# Crystals of space group P4/mmm that contain platinum: volume per atom and density

The volume per atom and density given here for 7 crystals of space group P4/mmm that contain platinum are computed values. They come from PBE calculations carried out with the unnamed plane-wave code. The mean atomic mass is derived from the formula of each crystal. It is not an output of the calculations.

```
crystal  volume per atom (Å³)  mean atomic mass (u)  density (g/cm³)
PtReB                    13.1                   131             16.6
PtB                      13.3                   103             12.9
FePt                     14.0                   125             14.8
TiPt5                    16.5                   171             17.2
PdPtSe2                  19.2                   115             10.0
PtSe2                    20.9                   118              9.3
CsPtS                    27.1                   120              7.4
```

Of all crystals listed, CsPtS has the largest volume per atom (27.1 Å³). PtReB has the smallest volume per atom (13.1 Å³). There is an inverse tendency between volume per atom and density. Crystals with a larger volume per atom mostly show a lower density.

The trend does not hold for TiPt5 and PtB. TiPt5 has a larger volume per atom than PtB (16.5 Å³ and 13.3 Å³). Its density of 17.2 g/cm³ is still higher than the 12.9 g/cm³ of PtB. Density is mean atomic mass divided by volume per atom. For TiPt5, the volume per atom is larger than for PtB. The mean atomic mass, however, is 171 u compared with 103 u. This is why TiPt5 has the higher density.